Listed here are 20 crystals that contain selenium with their minimum direct gap, density and volume per atom, as calculated with r2SCAN in VASP. Of the quantities listed, only the mean atomic mass is not a calculated value, because it is given by the formula.

```
crystal              minimum direct gap (eV)  density (g/cm³)  mean atomic mass (u)  volume per atom (Å³)
MgZn2Se2S (P-3m1)                       1.25            5.179                 57.51                  18.4
Be2TeSe (P-4m2)                         2.28            4.683                 56.15                  19.9
TaCu3Se2S2 (Cmm2)                       2.34            5.667                 74.21                  21.7
ZnSe (P6_3/mmc)                         0.85            5.183                 72.18                  23.1
Mg3ZnSe2S2 (P3m1)                       2.67            3.180                 45.04                  23.5
TlAg3Se2 (C2/m)                         0.74            7.929                114.32                  23.9
Zr3HfSe8 (P-4m2)                        0.72            6.246                 90.33                  24.0
GaAgSe2 (I-42d)                         0.81            5.604                 83.88                  24.9
Mg3Cd2Se2S3 (R3m)                       2.38            3.654                 55.19                  25.1
Ge2SnSe3 (Cm)                           0.42            5.506                 83.48                  25.2
MgZn3Te2Se2 (Pm)                        1.61            4.951                 79.20                  26.6
Tl3Se3N (R3m)                           0.39            7.695                123.44                  26.6
Al2BiSe4 (P4/nnc)                       2.69            4.914                 82.69                  27.9
Pb8Se5S3 (P2/m)                         0.64            7.845                134.29                  28.4
Pb3TeSeS (P3m1)                         0.84            7.890                143.37                  30.2
AgSbSe2 (P3m1)                          0.66            5.331                 96.89                  30.2
SrSe2 (I4/mmm)                          1.17            4.401                 81.85                  30.9
In2BiSe4 (P4/nnc)                       2.05            5.719                107.79                  31.3
Cd2Pb2TeSeS2 (Amm2)                     1.24            5.957                113.74                  31.7
Ta3VSe10 (Amm2)                         0.48            5.116                 98.82                  32.1
```

I find the largest minimum direct gap for Al2BiSe4 and the smallest for Tl3Se3N, at 2.69 eV and 0.39 eV respectively. A higher mean atomic mass mostly goes with a smaller minimum direct gap in this table. The minimum direct gap of Pb3TeSeS is larger than that of Ge2SnSe3 (0.84 eV against 0.42 eV), even though Pb3TeSeS has the higher mean atomic mass (143.37 u against 83.48 u). Al2BiSe4 and SrSe2 have nearly the same mean atomic mass, 82.69 u and 81.85 u, but clearly different minimum direct gaps: 2.69 eV and 1.17 eV.